## Crystals of four elements: volume per atom, Young's modulus and effective electron mass

This entry covers 10 crystals of four elements. Their volume per atom, Young's modulus and effective electron mass were calculated with PBEsol, using the unnamed plane-wave code. Not every crystal here is known to be makeable. Some of them exist only as calculations.

| crystal | volume per atom (Å³) | Young's modulus (GPa) | electron mass (mₑ) |
|---|---|---|---|
| Li3AlGa2O6 (C2/m) | 8.6 | 217.32 | 0.451 |
| LiTa2AgO6 (R3) | 11.4 | 173.87 | 0.926 |
| Al3GaInN5 (R3m) | 11.6 | 239.35 | 0.226 |
| SiGe3Sn2N8 (C2) | 12.1 | 195.28 | 0.192 |
| K2TaSbO6 (Fm-3m) | 12.6 | 301.84 | 0.362 |
| Ba2ZrTiO6 (Amm2) | 13.8 | 216.00 | 0.668 |
| Ga2Cu2Se3S (C2) | 20.6 | 85.25 | 0.052 |
| AlGaInAs3 (C222_1) | 24.5 | 89.39 | 0.039 |
| BeCd5Se3S3 (P3m1) | 24.5 | 47.73 | 0.101 |
| MgCd5Se3S3 (P3m1) | 26.0 | 44.76 | 0.099 |

Where the volume per atom is larger, the effective electron mass is mostly smaller. Compare Ba2ZrTiO6 with Al3GaInN5. The volume per atom of Ba2ZrTiO6 is larger, at 13.8 Å³ versus 11.6 Å³. Its effective electron mass, at 0.668 mₑ versus 0.226 mₑ, is larger all the same. The volume per atom hardly separates LiTa2AgO6 (11.4 Å³) from Al3GaInN5 (11.6 Å³). The effective electron mass does, with 0.926 mₑ against 0.226 mₑ. The 3 crystals that contain selenium have a mean volume per atom of 23.7 Å³. The others have a mean of 13.5 Å³. MgCd5Se3S3 has the largest volume per atom in the table, at 26.0 Å³. Li3AlGa2O6 has the smallest, at 8.6 Å³.